# A table of minimum direct gap and surface energy for films that contain rhodium

For 7 films that contain rhodium, the minimum direct gap and surface energy were computed with r2SCAN in VASP, and the results appear in the table.

| crystal | crystal structure | film | minimum direct gap (eV) | surface energy (J/m²) |
|---|---|---|---|---|
| RhAsTe(001) | P2_13 | 6.2 Å | 0.482 | 0.85 |
| RhSbS(001) | P2_13 | 9.0 Å | 0.470 | 1.05 |
| RhPSe(001) | P2_13 | 11.6 Å | 0.317 | 1.18 |
| TaRhO4(110) | I4_1md | 4.7 Å | 1.468 | 1.35 |
| CuRhO2(11-20) | R-3m | 9.2 Å | 0.274 | 1.53 |
| TiRhAs(110) | half-Heusler | 8.2 Å | 0.208 | 1.84 |
| Na2LiRh3O6(010) | C2/m | 9.4 Å | 0.252 | 2.01 |

At one end of the range was TaRhO4(110), with a minimum direct gap of 1.468 eV. At the other was TiRhAs(110), with 0.208 eV. Broadly, the crystals with the larger minimum direct gaps were those with the lower surface energies. The tendency did not hold for TaRhO4(110) and RhSbS(001). Although TaRhO4(110) had the larger minimum direct gap, 1.468 eV against 0.470 eV, its surface energy was higher (1.35 J/m² against 1.05 J/m²).